Here are defect formation energy, maximum shift of a host atom and outward shift of the neighbours for 8 point defects in crystals that contain arsenic. None of these are measured. They were calculated with PET-OMat-S in UPET 0.3.1.

```
crystal      crystal structure                                                                        defect  defect formation energy (eV)  max. shift of a host atom (Å)  mean outward shift of neighbours (Å)
Al3Ga2Sb4As                R3m                                    Sb vacancy (site 2 of 4), cell of 29 atoms                          2.73                           0.86                                −0.198
CaCd2As2                 P-3m1                                           Cd-on-As antisite, cell of 30 atoms                          2.31                           0.20                                 0.085
In2AsP                   P-4m2                                                  As vacancy, cell of 31 atoms                          2.14                           0.20                                −0.193
AlGa5As2P4                P3m1                              Ga-on-P antisite (site 4 of 4), cell of 36 atoms                          1.31                           0.11                                 0.073
In2SbAs                    R3m                             As-on-Sb antisite (site 2 of 2), cell of 32 atoms                         −0.26                           0.13                                −0.123
NaMgAs                  P4/nmm  Mg-on-Na antisite, −2.4% biaxial strain in the (001) plane, cell of 24 atoms                          1.04                           0.09                                −0.018
TaAsBr                       –                                           Br vacancy, sheet, cell of 35 atoms                          2.02                           1.27                                 0.708
AlIn4As5                   R3m                                    As vacancy (site 1 of 5), cell of 29 atoms                          3.10                           0.86                                −0.055
```

The highest defect formation energy in the table belongs to the As vacancy in AlIn4As5. The lowest belongs to the As-on-Sb antisite in In2SbAs. As a rule, a larger maximum shift of a host atom comes with a higher defect formation energy. The rule is not strict. Compare the Br vacancy in TaAsBr with the Cd-on-As antisite in CaCd2As2. The Br vacancy in TaAsBr has the larger maximum shift of a host atom: 1.27 Å against 0.20 Å. Its defect formation energy is lower, though: 2.02 eV against 2.31 eV. For the 3 crystals that contain aluminium, the mean defect formation energy comes to 2.38 eV. For all other crystals, it comes to 1.45 eV. Defect energies are given for neutral defects, with atoms taken from or added to the pure elements.